Computed values for point defects in crystals that contain germanium: change in volume per atom and distance to the site's neighbours

Below are the change in volume per atom and distance to the site's neighbours of 15 point defects in crystals that contain germanium. All values come from calculations with PBE in CP2K.

\begin{tabular}{lrrrr}
\hline
crystal & crystal structure & defect & change in volume (\%) & mean distance to neighbours (Å) \\
\hline
Ti3NbSi2Ge2 & Pmmm & 25\% Sb & 4.55 & 2.944 \\
Pd2Pt2GeSn & Pmmm & 25\% In & 2.74 & 2.961 \\
SiGe5 & R3 & In-doped, cell of 24 atoms & 2.50 & 2.623 \\
Si5Ge6Pb & P3m1 & 20\% Ga & 1.24 & 2.506 \\
Si3GeSn4 & Pm & 12.5\% Sb & 0.98 & 2.759 \\
Si9GeC2 & P3m1 & 11.1\% As & 0.54 & 2.421 \\
Mo4Si3Ge5 & Pm & 20\% As & 0.30 & 2.812 \\
SiGe2Pb & R3m & Al-doped, cell of 28 atoms & 0.22 & 2.556 \\
LaPd2Ge2 & Fmmm & 25\% Al, +1.6\% biaxial strain in the (110) plane & -0.41 & 2.537 \\
Si2Ge5Sn & P3m1 & Ga-doped, cell of 32 atoms & -1.78 & 2.443 \\
Ge2SnTe2Se & P3m1 & S-doped, cell of 24 atoms & -2.03 & 2.539 \\
Si5Ge3 & P-43m & N-doped, cell of 32 atoms & -2.96 & 2.127 \\
SiGe & zinc blende & 6.25\% C & -4.34 & 2.013 \\
Ge & diamond & 6.25\% N & -5.99 & 2.223 \\
Si3Ge2 & C2/m & 16.7\% Co & -12.32 & 2.387 \\
\hline
\end{tabular}

The change in volume per atom mostly follows the distance to the site's neighbours: crystals with a larger distance to the site's neighbours generally show a larger change in volume per atom. Not every pair follows the tendency. S-doped Ge2SnTe2Se has the larger distance to the site's neighbours (2.539 Å, compared with 2.421 Å for Si9GeC2 with 11.1% As), yet its change in volume per atom is smaller (-2.03 %, compared with 0.54 %). The largest change in volume per atom belongs to Ti3NbSi2Ge2 with 25% Sb, at 4.55 %. The smallest change in volume per atom belongs to Si3Ge2 with 16.7% Co, at -12.32 %. The distance to the site's neighbours of Si9GeC2 with 11.1% As (2.421 Å) is close to that of Si3Ge2 with 16.7% Co (2.387 Å). Their change in volume per atom, however, differs clearly, at 0.54 % against -12.32 %.